**Results for films that contain oxygen: electron affinity, band gap and ionisation energy**

We calculated the electron affinity, band gap and ionisation energy of 8 films that contain oxygen with optB88-vdW, running SIESTA, and the values are set out in the table below. Before these calculations, the structures had been relaxed with a different method, PBE.

| crystal | crystal structure | film | electron affinity (eV) | band gap (eV) | ionisation energy (eV) |
|---|---|---|---|---|---|
| HfGeO4(100) | Cmmm | 6.6 Å | 6.81 | 1.402 | 8.2 |
| HfTiO4(001) | C2/m | 13.0 Å | 5.38 | 3.004 | 8.4 |
| MgZnO2(010) | Cm | 5.0 Å | 3.35 | 2.195 | 5.5 |
| BaWO4(001) | I4_1/a | 12.9 Å | 2.39 | 4.399 | 6.8 |
| LiNbO3(10-11) | – | 9 Å, O at the surface | 3.81 | 3.563 | 7.4 |
| SiO2(0001) | P3_121 | 11.0 Å | 4.91 | 3.701 | 8.6 |
| TiO2(010) | Pbca | 13.9 Å | 5.56 | 2.233 | 7.8 |
| ZnSnO3(001) | C2/m | 6.0 Å | 5.84 | 1.821 | 7.7 |

The largest band gap in the table was that of BaWO4(001), 4.399 eV, and the smallest was that of HfGeO4(100), 1.402 eV. Crystals with a larger band gap tended to have a smaller electron affinity.

One exception was HfTiO4(001): its band gap was larger than that of MgZnO2(010) (3.004 eV against 2.195 eV), yet its electron affinity, 5.38 eV, was larger than the 3.35 eV of MgZnO2(010). With a band gap of 2.195 eV for MgZnO2(010) and 2.233 eV for TiO2(010), the two were almost equal in this respect, yet their electron affinity differed clearly, at 3.35 eV against 5.56 eV.